The maximum gap near the Fermi level and maximum atomic spin moment of point defects in crystals that contain nitrogen

For this comparison I took 13 point defects in crystals that contain nitrogen and calculated their maximum gap near the Fermi level and maximum atomic spin moment with PBE+D3(BJ), using VASP. All structures were first relaxed with PBEsol, and the calculations start from those.

| crystal | crystal structure | defect | max. gap near the Fermi level (eV) | max. spin moment of an atom (μB) |
|---|---|---|---|---|
| AlN | wurtzite | N vacancy, cell of 35 atoms | 2.741 | 0.04 |
| Si2GeN4 | I-42d | Al-doped, cell of 28 atoms | 3.115 | 0.09 |
| Si3N4 | P6_3/m | N vacancy (site 1 of 2), cell of 27 atoms | 2.275 | 0.10 |
| AlB2N3 | I-4m2 | Cd-doped, cell of 30 atoms | 2.929 | 0.11 |
| CaGeN2 | I-42d | Sb-doped, cell of 32 atoms | 1.756 | 0.12 |
| SiGeN2O | Cm | 25% Al | 3.080 | 0.18 |
| Si5GeN8 | Pm | N vacancy (site 2 of 8), cell of 27 atoms | 1.595 | 0.21 |
| MgGeN2 | R-3m | C-doped, cell of 28 atoms | 1.839 | 0.22 |
| GaAlN2 | Pmc2_1 | H interstitial, cell of 33 atoms | 1.166 | 0.28 |
| LiCSN | P6_3mc | 25% O | 1.454 | 0.30 |
| Si3Ge3N8 | P-6 | C-doped, cell of 28 atoms | 1.436 | 0.36 |
| SiGe5N8 | I-4 | C-doped, cell of 28 atoms | 0.956 | 0.37 |
| Ge3N4 | P31c | Ge vacancy (site 2 of 2), cell of 27 atoms | 1.409 | 0.65 |

Al-doped Si2GeN4 has the largest maximum gap near the Fermi level here (3.115 eV), while C-doped SiGe5N8 sits at the other end with 0.956 eV. I see a general tendency for the maximum atomic spin moment to be smaller when the maximum gap near the Fermi level is larger. It is a tendency, not a law.

SiGeN2O with 25% Al and the N vacancy in Si3N4 break the pattern. With 3.080 eV, SiGeN2O with 25% Al has the larger maximum gap near the Fermi level (against 2.275 eV for the N vacancy in Si3N4), while its maximum atomic spin moment of 0.18 μB is larger than the 0.10 μB of the N vacancy in Si3N4. Nearly equal maximum gaps near the Fermi level need not mean similar maximum atomic spin moments. C-doped Si3Ge3N8 has 1.436 eV and 0.36 μB, the Ge vacancy in Ge3N4 has 1.409 eV and 0.65 μB.